Calculations with PBEsol in the unnamed plane-wave code gave the gap between filled and empty levels, maximum shift of a host atom and defect formation energy shown here. The set covers 8 point defects in crystals that contain zinc.

```
crystal,crystal structure,defect,gap between filled and empty levels (eV),max. shift of a host atom (Å),defect formation energy (eV)
Zn3TeO6,R3,"Zn vacancy (site 3 of 3), cell of 39 atoms",0.0,0.15,5.39
ScZn3AlO6,R3m,"Al-on-Zn antisite (site 2 of 3), cell of 33 atoms",0.0,0.22,-2.18
ZnHgSeS,R3m,"Zn vacancy (next to 4 S), cell of 47 atoms",0.0,0.30,3.10
Zn3Al2SnO8,Cm,"H interstitial, cell of 29 atoms",0.0,0.39,1.25
Zn2CdHg3Se3S3,P31m,"S-on-Se antisite, cell of 36 atoms",0.1,0.10,-0.13
Zn3CdO4,P3m1,"Zn-on-Cd antisite, cell of 32 atoms",0.3,0.23,-1.09
MgZnO2,P3m1,"Mg interstitial, +2% biaxial strain in the (0001) plane, cell of 37 atoms",0.7,1.20,2.23
ZnBe2Cd3Te6,P1,"Zn-on-Cd antisite (site 1 of 3), cell of 36 atoms",1.4,0.15,-0.06
```

Of all entries, the Zn vacancy in Zn3TeO6 shows the highest defect formation energy, 5.39 eV. At the other end is the Al-on-Zn antisite in ScZn3AlO6, with -2.18 eV. Plotted against the defect formation energy, the maximum shift of a host atom shows no clear pattern. Group 1: the 3 crystals that contain cadmium, mean defect formation energy -0.43 eV. Group 2: all others, mean defect formation energy 1.96 eV. The defects are neutral. Their energies are for atoms exchanged with the pure elements.